Table of maximum gap near the Fermi level, distance to the site's neighbours and change in volume per atom for point defects in crystals that contain oxygen

The table below lists the maximum gap near the Fermi level, distance to the site's neighbours and change in volume per atom of 9 point defects in crystals that contain oxygen. All values were calculated with PBEsol in Quantum ESPRESSO 7.5.

```
crystal   crystal structure                                                             defect  max. gap near the Fermi level (eV)  mean distance to neighbours (Å)  change in volume (%)
SiO2                     C2                                                            12.5% N                               4.249                             1.68                  3.13
K2MoO4               spinel                                                              25% V                               3.976                             1.72                 -0.85
SrTiO3     cubic perovskite                                                             25% In                               2.735                             2.08                  5.64
SiGeO4              P-42_1m                                         Sb-doped, cell of 24 atoms                               1.727                             2.05                  5.88
BaTiO3                  R3m  V-doped, −3% biaxial strain in the (0001) plane, cell of 35 atoms                               1.479                             1.92                 -0.80
GeO2               I4_1/amd                                          S-doped, cell of 30 atoms                               1.450                             2.22                  4.02
SnO2               P4_2/mnm                                         Zr-doped, cell of 24 atoms                               1.413                             2.09                  0.72
AlRhO3             P6_3/mmc                                                            5.56% N                               1.117                             2.00                  0.32
MgZnCdO3                 Cm                                                             25% La                               0.816                             2.28                  5.41
```

I found that a larger distance to the site's neighbours usually went together with a smaller maximum gap near the Fermi level. The trend was broken by SrTiO3 with 25% In and V-doped BaTiO3: although the distance to the site's neighbours of SrTiO3 with 25% In (2.08 Å) was larger than that of V-doped BaTiO3 (1.92 Å), its maximum gap near the Fermi level (2.735 eV) was larger than that of V-doped BaTiO3 (1.479 eV). The largest maximum gap near the Fermi level in the table was found for SiO2 with 12.5% N, at 4.249 eV, while the smallest maximum gap near the Fermi level was that of MgZnCdO3 with 25% La, at 0.816 eV.